The values of electron affinity and minimum direct gap shown here for 7 single layers come from r2SCAN+rVV10 calculations carried out in VASP 6.6.1.

| crystal | electron affinity (eV) | minimum direct gap (eV) |
|---|---|---|
| BAs | 4.12 | 1.0 |
| BSb | 4.22 | 0.4 |
| BN | 0.86 | 5.4 |
| PtTeSe | 4.94 | 1.0 |
| BP | 4.16 | 1.1 |
| HfSnO3 | 1.91 | 4.3 |
| SiH | 2.84 | 2.7 |

The minimum direct gap ranges from 0.4 eV for BSb up to 5.4 eV for BN. Crystals with a larger electron affinity mostly show a smaller minimum direct gap, with some exceptions. This does not hold for PtTeSe and BSb. The electron affinity of PtTeSe is larger (4.94 eV against 4.22 eV), but its minimum direct gap of 1.0 eV is larger than the 0.4 eV of BSb.